Table of lattice parameter c, Fermi velocity, elastic constant C12 and density of states near the Fermi level for crystals of the CdI2 type

For each of 7 crystals of the CdI2 type, the table gives the lattice parameter c, Fermi velocity, elastic constant C12 and density of states near the Fermi level as calculated with rev-vdW-DF2 in VASP.

```
crystal	c (Å)	mean Fermi velocity (×10⁵ m/s)	C12 (GPa)	DOS within 0.2 eV of the Fermi level (states/eV per atom)
VS2	5.759	3.16	31	0.726
TaS2	5.893	5.37	33	0.490
GeSe2	6.053	3.30	41	0.316
TaSe2	6.278	5.30	24	0.516
TiTe2	6.518	4.20	21	0.486
ZrTe2	6.659	4.82	15	0.336
HfTe2	6.678	4.64	14	0.278
```

The elastic constant C12 ranges from 14 GPa for HfTe2 to 41 GPa for GeSe2. On the whole, a larger lattice parameter c goes with a lower elastic constant C12.

The tendency does not hold for GeSe2 and VS2. Here the crystal with the larger lattice parameter c, GeSe2 (6.053 Å against 5.759 Å), has the higher elastic constant C12 (41 GPa against 31 GPa). Replacing one element by the next in its group lowers the elastic constant C12 each time: TiTe2 21 GPa, ZrTe2 15 GPa, HfTe2 14 GPa. Of the crystals listed, 3 contain tellurium. Their mean elastic constant C12 is 17 GPa, compared with 32 GPa for the others.